Net spin moments per atom for crystals of three elements

I computed net spin moments per atom for 11 crystals of three elements with LDA, using CP2K. The results are in the table. Before computing the values, I relaxed the structures with PBEsol. The mean atomic mass column comes straight from the formula.

```
crystal,net moment per atom (μB),mean atomic mass (u)
MnZnSe2 (P3m1),1.25,69.6
MnFeNi6 (P4/mmm),1.23,57.9
CsVBr3 (P6_3/mmc),0.60,84.7
Ni3SeO6 (R3),0.59,35.1
Y2Mn2S7 (Fd-3m),0.55,46.6
NiSO4 (Cmcm),0.33,25.8
V2NiO6 (C2/m),0.22,28.5
Cr2FeS4 (spinel),0.00,41.2
Mn5CdS (P4/mmm),0.00,59.9
Mn2TeSe (R-3m),0.00,79.1
Cr6GaSi (R-3m),0.00,51.2
```

In this table the mean atomic mass does not follow the net spin moment per atom in any clear way. Compare CsVBr3 and Ni3SeO6: net spin moment per atom 0.60 μB and 0.59 μB, nearly equal. Mean atomic mass 84.7 u and 35.1 u, clearly apart.